We calculated the band gaps of 12 crystals that contain magnesium with GLLB-SC in GPAW 26.7.0, and the results are listed below. For the geometry, we relied on structures that had already been relaxed with PBE. The mean atomic mass is included for reference and follows from the formula alone.

| crystal | structure | mean atomic mass (u) | band gap (eV) |
|---|---|---|---|
| CaMg3F8 | Pm-3m | 22.08 | 11.45 |
| CaMgF4 | P4/mmm | 23.40 | 11.66 |
| MgTiO3 | R-3 | 24.03 | 5.90 |
| Mg3ZnO4 | P4/mmm | 25.29 | 4.61 |
| Mg2ZnO3 | P-6m2 | 27.00 | 3.92 |
| MgZnO2 | I-42d | 30.42 | 4.30 |
| MgZn3O4 | Pm-3m | 35.56 | 2.41 |
| MgZn2CdO4 | Pm | 41.43 | 2.44 |
| Mg4Se3S | Pm-3m | 45.77 | 4.11 |
| MgCd2O3 | P-3m1 | 49.52 | 1.93 |
| MgSnSe2 | R-3m | 75.24 | 1.06 |
| MgZn2CdTe4 | Pmm2 | 97.23 | 1.95 |

Of all the crystals in the table, CaMgF4 has the largest band gap at 11.66 eV, while MgSnSe2 has the smallest band gap at 1.06 eV. On the whole, crystals with a higher mean atomic mass have a smaller band gap, though not every pair follows this. Not every crystal fits, though. Mg4Se3S has a higher mean atomic mass than MgZn3O4 (45.77 u against 35.56 u), yet a larger band gap (4.11 eV against 2.41 eV). Taking the 3 crystals that contain cadmium on their own, their band gap averages 2.11 eV. For the remaining crystals the mean is 5.49 eV.